Calculated with revTPSS in VASP 6.6.1, the densities of states near the Fermi level of 10 crystals that contain barium are collected in the table below. Relaxation of the crystal structures had been done beforehand with PBE. The column of mean atomic mass needs no calculation, since it follows from the formula.

```
crystal             DOS within 0.2 eV of the Fermi level (states/eV per atom)  mean atomic mass (u)
Ba2NbAsO6 (P4/mmm)                                                        0.1                 53.85
Ba2NbBiO6 (P4/mmm)                                                        0.1                 67.25
BaCaSi4 (P2/m)                                                            0.2                 48.29
BaAu4As2 (R-3m)                                                           0.2                153.58
BaAu4Sb2 (R-3m)                                                           0.3                166.96
BaHfCCl (R3m)                                                             0.4                 90.82
BaIn4Si3 (P4/mmm)                                                         0.5                 85.11
BaMg2Al2 (Cm)                                                             0.5                 47.98
BaZrFe4P4 (C2/m)                                                          0.6                 57.58
BaTaInSi2 (Cmmm)                                                          0.7                 97.85
```

The mean atomic mass gives no clear indication of the density of states near the Fermi level here. With a mean atomic mass of 48.29 u for BaCaSi4 and 47.98 u for BaMg2Al2, the two are almost alike in this respect, while their densities of states near the Fermi level of 0.2 states/eV per atom and 0.5 states/eV per atom differ clearly.